## Point defects in crystals that contain tin and their maximum shift of a host atom and outward shift of the neighbours

For 9 point defects in crystals that contain tin, we calculated the maximum shift of a host atom and outward shift of the neighbours with PBE, running Quantum ESPRESSO. Here is what came out.

| crystal | crystal structure | defect | max. shift of a host atom (Å) | mean outward shift of neighbours (Å) |
|---|---|---|---|---|
| Si3Ge5Sn2 | Cm | Ge vacancy (site 4 of 5), cell of 29 atoms | 2.300 | −0.66 |
| Si2GeSn | P3m1 | Si vacancy (next to 1 Ge and 3 Sn), cell of 35 atoms | 0.369 | −0.31 |
| Si2GeSn3N8 | Pm | Ge-on-Sn antisite (site 3 of 3), cell of 28 atoms | 0.202 | −0.15 |
| Sn3N4 | Fd-3m | N vacancy, cell of 27 atoms | 0.153 | 0.00 |
| HfSnO4 | Cmmm | O vacancy (next to 1 Hf and 2 Sn), cell of 23 atoms | 0.150 | −0.05 |
| PtSn | NiAs type | Pt vacancy, cell of 31 atoms | 0.081 | −0.06 |
| Si2GeSn3 | P3m1 | Ge-on-Si antisite (next to 4 Sn), cell of 24 atoms | 0.043 | 0.04 |
| SiGeSn2 | R3m | Si-on-Ge antisite, cell of 28 atoms | 0.041 | −0.04 |
| Zr4Hf3Sn | Pmm2 | Hf-on-Zr antisite (next to 5 Hf, 1 Sn and 6 Zr), cell of 32 atoms | 0.022 | −0.01 |

Of the crystals in the table, the Ge-on-Si antisite in Si2GeSn3 has the largest outward shift of the neighbours, at 0.04 Å, and the Ge vacancy in Si3Ge5Sn2 the smallest, at −0.66 Å. On the whole, the maximum shift of a host atom goes down as the outward shift of the neighbours goes up, although some crystals may not fit the trend. The N vacancy in Sn3N4 and the Pt vacancy in PtSn go against this. The outward shift of the neighbours of the N vacancy in Sn3N4 is larger (0.00 Å versus −0.06 Å), but its maximum shift of a host atom, 0.153 Å, is larger than the 0.081 Å of the Pt vacancy in PtSn. A further exception is the Ge-on-Si antisite in Si2GeSn3 compared with the Hf-on-Zr antisite in Zr4Hf3Sn. Although the outward shift of the neighbours of the Ge-on-Si antisite in Si2GeSn3 is larger (0.04 Å versus −0.01 Å), its maximum shift of a host atom is larger (0.043 Å versus 0.022 Å). For the 5 crystals that contain germanium, the outward shift of the neighbours comes to −0.22 Å on average, against −0.03 Å for the remaining ones.